# Computed maximum atomic spin moment and distance to the site's neighbours for point defects in crystals that contain tellurium

We ran r2SCAN calculations in VASP for 8 point defects in crystals that contain tellurium. The table shows the resulting maximum atomic spin moment and distance to the site's neighbours.

| crystal | crystal structure | defect | max. spin moment of an atom (μB) | mean distance to neighbours (Å) |
|---|---|---|---|---|
| Mg3Te2Se | I-4m2 | 6.67% Mn | 4.4 | 2.66 |
| CrGeTe3 | – | 25% V, sheet | 3.3 | 2.81 |
| CrSiTe3 | – | Fe-doped, sheet, cell of 30 atoms | 3.3 | 2.70 |
| BeTe | zinc blende | Si-doped, cell of 54 atoms | 0.3 | 2.74 |
| Cd2TeSe | Pmn2_1 | 12.5% Bi | 0.3 | 2.87 |
| CdTe | zinc blende | Sb-doped, cell of 32 atoms | 0.2 | 3.05 |
| Sb4Te3Se3 | – | Si-doped, sheet, cell of 20 atoms | 0.2 | 2.75 |
| AlGaTe2 | – | 20% Pb, sheet | 0.1 | 3.03 |

A larger distance to the site's neighbours tends to go with a smaller maximum atomic spin moment. CrGeTe3 with 25% V and Si-doped BeTe break the trend. With 2.81 Å, the distance to the site's neighbours of CrGeTe3 with 25% V is larger than the 2.74 Å of Si-doped BeTe. The maximum atomic spin moment of CrGeTe3 with 25% V is larger, though: 3.3 μB against 0.3 μB. Of all crystals here, Sb-doped CdTe has the largest distance to the site's neighbours (3.05 Å) and Mg3Te2Se with 6.67% Mn the smallest distance to the site's neighbours (2.66 Å).